# The lattice parameters a of crystals of space group P6_3mc

For 6 crystals of space group P6_3mc, the lattice parameters a were calculated with LDA in the unnamed plane-wave code. The values are collected in the following table. The mean atomic mass in the table is not a calculated result but follows directly from the chemical formula.

| crystal | mean atomic mass (u) | a (Å) |
|---|---|---|
| SiC | 20.0 | 3.058 |
| SnCl | 77.1 | 3.346 |
| SnS2 | 60.9 | 3.631 |
| ZnS | 48.7 | 3.742 |
| CdI2 | 122.1 | 4.164 |
| PbI2 | 153.7 | 4.465 |

With 4.465 Å, the lattice parameter a of PbI2 is the largest in the table. That of SiC, 3.058 Å, is the smallest. In general, a larger lattice parameter a goes with a higher mean atomic mass, although the trend is not strict. One counterexample is ZnS, whose lattice parameter a of 3.742 Å is larger than that of SnCl (3.346 Å). Its mean atomic mass of 48.7 u is nevertheless lower than the 77.1 u found for SnCl.